# Calculated lattice parameter a, minimum direct gap and lattice parameter b for crystals of space group P-1 that contain oxygen

The lattice parameter a, minimum direct gap and lattice parameter b tabulated here were calculated for 10 crystals of space group P-1 that contain oxygen. The calculations used PBEsol and were run in the unnamed code.

```
crystal,a (Å),minimum direct gap (eV),b (Å)
Na4SnO4,5.87,2.18,5.887
Al2SiO5,5.59,5.66,7.141
LuNb4AgO12,5.91,2.39,7.400
Na4PbO4,5.95,1.37,5.953
LuAgAs4O12,5.57,0.77,6.561
LuV4AgO12,5.56,1.49,7.095
Na4GeO4,5.68,2.98,5.694
NbBiO4,5.52,2.56,7.638
CsKTl2O2,7.06,1.40,7.359
CuPbAsO4,4.87,2.04,5.803
```

In terms of minimum direct gap, Al2SiO5 (5.66 eV) and LuAgAs4O12 (0.77 eV) mark the two ends of the range. In this table the lattice parameter a and the minimum direct gap vary without any obvious connection to one another. Along the series Na4GeO4 2.98 eV, Na4SnO4 2.18 eV, Na4PbO4 1.37 eV, in which a single element is replaced by the one below it in the same group, the minimum direct gap falls at every step. Al2SiO5 and NbBiO4 have almost the same lattice parameter a (5.59 Å and 5.52 Å) but a clearly different minimum direct gap (5.66 eV and 2.56 eV).